**The Poisson's ratio, mean nearest-neighbour distance and Young's modulus of crystals of space group P-6**

For 18 crystals of space group P-6, the table gives the Poisson's ratio, mean nearest-neighbour distance and Young's modulus. These are calculated values, obtained with SevenNet-0 in SevenNet 0.13.0. The mean atomic mass is not a result of the calculations. It follows directly from the formula.

```
crystal       Poisson's ratio  mean nearest-neighbour distance (Å)  mean atomic mass (u)  Young's modulus (GPa)
TaNbC2                   0.38                               2.1366                 74.47                 221.53
Ta2NbN3                  0.38                               2.0932                 82.80                 213.80
Hf3Ta2WN6                0.39                               2.1458                 97.10                 170.47
Fe6SiGeB                 0.34                               2.2433                 49.62                 164.41
Hf2Co12P7                0.38                               2.2329                 61.00                 160.88
Co3W3Si2Ge               0.39                               2.3894                 95.24                 160.12
TiTa2Nb2MoN6             0.40                               2.0724                 64.63                 157.00
HfWN2                    0.41                               2.1336                 97.59                 140.82
Zr3Co3SiGe2              0.35                               2.5406                 69.31                 135.00
Ti3Co3SiGe2              0.37                               2.4234                 54.86                 134.23
Hf3Co3SiGe2              0.37                               2.5153                 98.40                 130.30
Ta3Co3SiGe2              0.39                               2.4467                 99.22                 116.78
Ti6GaBSb                 0.36                               2.5496                 54.39                 115.09
Hf3Ge3N8                 0.39                               1.9174                 61.82                  95.59
MgCdPt4                  0.41                               2.8306                152.84                  84.53
LaSmCl6                  0.28                               2.9087                 62.75                  42.95
LuSc7Te                  0.40                               3.0762                 68.58                  38.24
Hf3Fe3GePb2              0.44                               2.6084                132.23                  36.31
```

In general, crystals with a higher Young's modulus have a smaller mean nearest-neighbour distance, although the relation is only approximate. The trend does not hold for Co3W3Si2Ge and Hf3Ge3N8. With 160.12 GPa against 95.59 GPa, Co3W3Si2Ge has the higher Young's modulus, and still its mean nearest-neighbour distance, at 2.3894 Å, is larger than that of Hf3Ge3N8, at 1.9174 Å.

Hf3Ta2WN6 and TiTa2Nb2MoN6 also go against the tendency. The Young's modulus of Hf3Ta2WN6 is higher (170.47 GPa against 157.00 GPa), but its mean nearest-neighbour distance (2.1458 Å) is larger than that of TiTa2Nb2MoN6 (2.0724 Å). The mean Young's modulus is 197.44 GPa for the 3 crystals that contain niobium and 115.05 GPa for all others. In the series Ti3Co3SiGe2 134.23 GPa, Zr3Co3SiGe2 135.00 GPa, Hf3Co3SiGe2 130.30 GPa, with one element changing down its group, the Young's modulus does not follow a single direction.

Keep in mind that such calculations say nothing about whether every one of these crystals can be made, and some are known only from theory.